This entry collects density of states near the Fermi level and maximum atomic spin moment of 12 point defects in crystals that contain manganese, each obtained with PBE in SIESTA. All crystal structures are those relaxed with PBEsol before the present runs.

| crystal | crystal structure | defect | DOS within 0.4 eV of the Fermi level (states/eV per atom) | max. spin moment of an atom (μB) |
|---|---|---|---|---|
| Mn2ZnTe3 | P-3m1 | Zn-on-Te antisite (next to 6 Mn), cell of 24 atoms | 0.49 | 4.01 |
| Mn2Co3Au3 | P-4m2 | 16.7% Ni | 0.75 | 3.68 |
| MnCoNi3Pt3 | P4mm | 8.33% Fe | 1.10 | 3.53 |
| MnNi9Pt2 | Cmmm | Ag-doped, cell of 24 atoms | 1.27 | 3.33 |
| Ba2MnFeO6 | P4/mmm | 16.7% F | 0.24 | 3.28 |
| MnGa | P4/mmm | 25% Mo, +1.5% biaxial strain in the (001) plane | 0.53 | 2.87 |
| MnO2 | rutile | V-doped, cell of 24 atoms | 0.21 | 2.54 |
| Ca2MnFeSi2 | P-4m2 | Ni-doped, cell of 24 atoms | 0.65 | 2.22 |
| CsMn2P2 | I4/mmm | Ba-doped, cell of 25 atoms | 0.66 | 1.86 |
| Mn3Pt2Mo3 | P-6m2 | 25% Ga | 0.86 | 1.72 |
| MnGa4 | Im-3m | Ga-on-Mn antisite, cell of 30 atoms | 0.40 | 1.08 |
| Mn2AlB2 | Cmmm | Mo-doped, cell of 25 atoms | 0.56 | 0.59 |

The density of states near the Fermi level of Ag-doped MnNi9Pt2, 1.27 states/eV per atom, is the highest density of states near the Fermi level listed, while that of V-doped MnO2, 0.21 states/eV per atom, is the lowest density of states near the Fermi level. No clear link between maximum atomic spin moment and density of states near the Fermi level appears among these crystals. The 3 crystals that contain platinum have a mean density of states near the Fermi level of 1.08 states/eV per atom, the others one of 0.50 states/eV per atom.